The Debye temperature, density and volume per atom of 18 crystals of space group P4/mmm that contain oxygen have been calculated with PBE, using VASP. The results are collected in the following table.

| crystal | elastic Debye temperature (K) | density (g/cm³) | volume per atom (Å³) |
|---|---|---|---|
| Li6BrClO2 | 543.45 | 2.6 | 12.2 |
| Sr2ZrSnO6 | 540.75 | 5.6 | 14.2 |
| BaHfAl2O6 | 604.44 | 7.3 | 10.7 |
| CaTiTeO2 | 410.24 | 4.5 | 18.3 |
| Ba2ZnHgO4 | 230.00 | 6.5 | 19.3 |
| Ba2ZrHfO6 | 494.02 | 7.1 | 15.0 |
| SrZr2SnO6 | 512.36 | 5.5 | 14.5 |
| Rb2Sn2O5 | 332.76 | 5.3 | 17.0 |
| NaAgO | 311.29 | 5.0 | 16.3 |
| NaLaSn2O6 | 489.02 | 6.0 | 13.6 |
| SrCaSn2O6 | 533.16 | 5.6 | 13.7 |
| Ba2TaAlO6 | 527.14 | 7.2 | 13.3 |
| Sr2TiPbO6 | 478.17 | 6.2 | 14.0 |
| Mg3ZnO4 | 752.88 | 4.3 | 9.7 |
| NaLiTa2O6 | 578.88 | 6.5 | 12.5 |
| LaGa2BiO6 | 488.74 | 8.1 | 12.0 |
| Na2TaNbO6 | 630.63 | 5.5 | 12.6 |
| HfWO4 | 478.11 | 11.3 | 10.5 |

Where the volume per atom is larger, the Debye temperature is mostly lower. An exception is found in Sr2ZrSnO6 and HfWO4: the volume per atom of Sr2ZrSnO6 is larger (14.2 Å³ against 10.5 Å³), yet its Debye temperature is higher (540.75 K against 478.11 K). SrCaSn2O6 and LaGa2BiO6 also depart from the tendency. Although a larger volume per atom is obtained for SrCaSn2O6 (13.7 Å³, compared with 12.0 Å³ for LaGa2BiO6), its Debye temperature of 533.16 K is higher than the 488.74 K found for LaGa2BiO6.